**Table of band gap, layer spacing and mean nearest-neighbour distance for sheets that contain tin**

The table lists the calculated band gap, layer spacing and mean nearest-neighbour distance of 14 sheets that contain tin, obtained with rev-vdW-DF2 in VASP 6.6.1.

\begin{tabular}{lrrrr}
\hline
crystal & form & band gap (eV) & layer spacing (Å) & mean nearest-neighbour distance (Å) \\
\hline
CdSnI3Br & 2 layers & 1.7 & 6.8622 & 2.97 \\
SnPbO2 & 5 layers & 0.0 & 5.0156 & 2.27 \\
Sn2SeS3 & 3 layers & 0.8 & 5.9493 & 2.62 \\
MoSnO5 & 2 layers & 2.4 & 7.0859 & 1.88 \\
ZrSnSe2S2 & 2 layers & 0.0 & 6.0492 & 2.60 \\
W2SnSe2S4 & 2 layers & 0.3 & 6.1574 & 2.47 \\
GeSnS2 & 3 layers & 0.7 & 5.4527 & 2.51 \\
TaSnSe2S2 & 2 layers & 0.0 & 5.9382 & 2.53 \\
BaSnPCl & 2 layers & 0.0 & 8.1041 & 2.91 \\
GeSnBi4Se8 & 2 layers & 0.0 & 13.3082 & 2.84 \\
PtSnS4 & 2 layers & 1.0 & 5.5692 & 2.44 \\
NiSnCl2O2 & 2 layers & 0.0 & 7.7001 & 2.19 \\
CdSnP2S6 & 3 layers & 1.5 & 6.4555 & 2.20 \\
PtSnP2Se6 & 2 layers & 0.8 & 6.8195 & 2.30 \\
\hline
\end{tabular}

Across the table, the band gap gives no clear indication of the mean nearest-neighbour distance.